## Crystals of four elements: formation energy and Young's modulus

The table lists formation energy and Young's modulus for 6 crystals of four elements. All values were calculated with MACE-MPA-0+D3(BJ) in MACE.

| crystal | structure | formation energy (eV/atom) | Young's modulus (GPa) |
|---|---|---|---|
| ScBiSb2Te6 | Pm | -0.424 | 46.28 |
| VCu3SeS3 | R3m | -0.554 | 75.94 |
| Bi4Te3Se2S | Pm | -0.323 | 38.19 |
| Si2SnCO8 | C2 | -2.081 | 78.75 |
| YSc9Ga2N12 | C2/m | -1.729 | 341.18 |
| Ca6SiGeO2 | Fm-3m | -1.680 | 112.61 |

The Young's modulus spans from 38.19 GPa for Bi4Te3Se2S to 341.18 GPa for YSc9Ga2N12. The trend is negative. A higher Young's modulus usually comes with a lower formation energy. YSc9Ga2N12 and Si2SnCO8 form an exception. YSc9Ga2N12 has a higher Young's modulus (341.18 GPa against 78.75 GPa). Its formation energy is higher all the same (-1.729 eV/atom against -2.081 eV/atom).